## Calculated maximum atomic spin moments for crystals that contain oxygen

We calculated the maximum atomic spin moments of 14 crystals that contain oxygen. The method was PBEsol. The program was GPAW. The results are collected in the table below. All structures had been relaxed in advance. That relaxation used PBE, a different method. The column with the mean atomic mass needs no calculation. You can get it from the formula alone.

| crystal | structure | mean atomic mass (u) | max. spin moment of an atom (μB) |
|---|---|---|---|
| FeSO4 | Cmcm | 25 | 3.52 |
| TiFeO3 | R3c | 30 | 3.37 |
| Fe2OF3 | Amm2 | 31 | 3.85 |
| YScTi2O6 | P3m1 | 33 | 0.77 |
| MnFe2O4 | spinel | 33 | 3.63 |
| MnFe4CoO8 | F-43m | 33 | 3.95 |
| Co3O4 | Fd-3m | 34 | 2.18 |
| FeNiO2 | Fd-3m | 37 | 3.61 |
| Ni3TeO6 | R3 | 40 | 1.51 |
| CoNi2TeO6 | R3 | 40 | 2.49 |
| V3GeS4O | P-6m2 | 41 | 1.85 |
| Sr2NbRuO6 | I4/m | 47 | 0.70 |
| Sr2RuSnO6 | I4/m | 49 | 1.39 |
| TiNbPb2O6 | P4/mmm | 65 | 0.00 |

The mean atomic mass and the maximum atomic spin moment tend to move in opposite directions. Where the mean atomic mass is higher, the maximum atomic spin moment is usually smaller. A few crystals may not follow this. Here is one exception. The mean atomic mass of CoNi2TeO6 is 40 u, and that of YScTi2O6 is 33 u. So CoNi2TeO6 has the higher mean atomic mass. But the maximum atomic spin moment of CoNi2TeO6 is larger: 2.49 μB, compared with 0.77 μB for YScTi2O6. Let us compare averages. The 6 crystals that contain iron have a mean maximum atomic spin moment of 3.66 μB. The rest have a mean maximum atomic spin moment of 1.36 μB. Which crystal has the largest maximum atomic spin moment? The answer is MnFe4CoO8, with 3.95 μB. The smallest maximum atomic spin moment is found for TiNbPb2O6, with 0.00 μB.